Calculated gap between filled and empty levels and maximum atomic spin moment of point defects in crystals that contain molybdenum

All entries in the table come from LDA calculations in CP2K and give the gap between filled and empty levels and maximum atomic spin moment of 7 point defects in crystals that contain molybdenum. All calculations used structures relaxed beforehand with r2SCAN.

```
crystal,crystal structure,defect,gap between filled and empty levels (eV),max. spin moment of an atom (μB)
MgMoO4,C2/m,"Ag-doped, cell of 24 atoms",0.25,0.44
MoSeS,–,"12.5% Cl, sheet",0.05,0.59
ZnMoO4,P2/c,"Cu-doped, cell of 24 atoms",0.23,0.61
Rb2MoO4,C2/m,"Cl-doped, cell of 28 atoms",0.53,0.75
MoO3,P2_1/c,"N-doped, cell of 32 atoms",0.18,0.76
NiMoO4,P2/c,"Ga-doped, cell of 24 atoms",0.00,1.35
MoBiF6,R-3,"Bi-on-Mo antisite, cell of 32 atoms",1.16,2.86
```

Knowing the gap between filled and empty levels of a crystal here says little about its maximum atomic spin moment. The Bi-on-Mo antisite in MoBiF6 has the largest gap between filled and empty levels (1.16 eV) and Ga-doped NiMoO4 the smallest gap between filled and empty levels (0.00 eV).